Calculations with r2SCAN in GPAW yielded the minimum direct gap and surface energy of 16 films that contain oxygen, which are listed below.

\begin{tabular}{lrrrr}
\hline
crystal & crystal structure & film & minimum direct gap (eV) & surface energy (J/m²) \\
\hline
Al2Si2O7(001) & C2/c & 13.2 Å & 5.507 & 1.63 \\
Si2N2O(110) & Cmc2\_1 & 4.7 Å & 4.185 & 1.98 \\
MgO(001) & rock salt & 6.3 Å & 4.175 & 1.07 \\
Y2HfO5(001) & Cmcm & 10.8 Å & 3.782 & 1.44 \\
SiGeO4(001) & P2/c & 7.0 Å & 3.596 & 1.78 \\
LuYO3(11-20) & P3m1 & 3.6 Å & 3.425 & 1.41 \\
SiO2(001) & rutile & 6.7 Å & 3.348 & 2.98 \\
HfTiO4(100) & I-4m2 & 5.8 Å & 3.245 & 0.95 \\
ScNbO4(001) & P2/c & 7.6 Å & 3.189 & 1.47 \\
YVO4(001) & I4\_1/a & 8.3 Å & 3.092 & 0.85 \\
GeO2(001) & P4\_12\_12 & 5.4 Å & 2.792 & 1.75 \\
Y2O3(010) & Pccn & 18.2 Å & 2.460 & 0.74 \\
SnSiO4(010) & P2\_12\_12 & 7.4 Å & 2.364 & 1.19 \\
Bi2SeO2(101) & I4/mmm & 7.4 Å & 2.212 & 0.41 \\
CdO(001) & rock salt & 9.4 Å & 1.616 & 0.79 \\
Cs2O(11-20) & R-3m & 18.6 Å & 1.215 & 0.23 \\
\hline
\end{tabular}

For most of the crystals, a larger minimum direct gap goes together with a higher surface energy. An exception is MgO(001): its minimum direct gap (4.175 eV) is larger than that of GeO2(001) (2.792 eV), yet its surface energy (1.07 J/m²) is lower than that of GeO2(001) (1.75 J/m²). Another departure concerns Al2Si2O7(001), whose minimum direct gap of 5.507 eV exceeds the 3.348 eV of SiO2(001), while its surface energy of 1.63 J/m² is lower than the 2.98 J/m² obtained for SiO2(001). The 5 crystals that contain silicon have a mean minimum direct gap of 3.800 eV, compared with 2.837 eV for the remainder. Among the crystals considered, Al2Si2O7(001) has the largest minimum direct gap (5.507 eV) and Cs2O(11-20) the smallest (1.215 eV).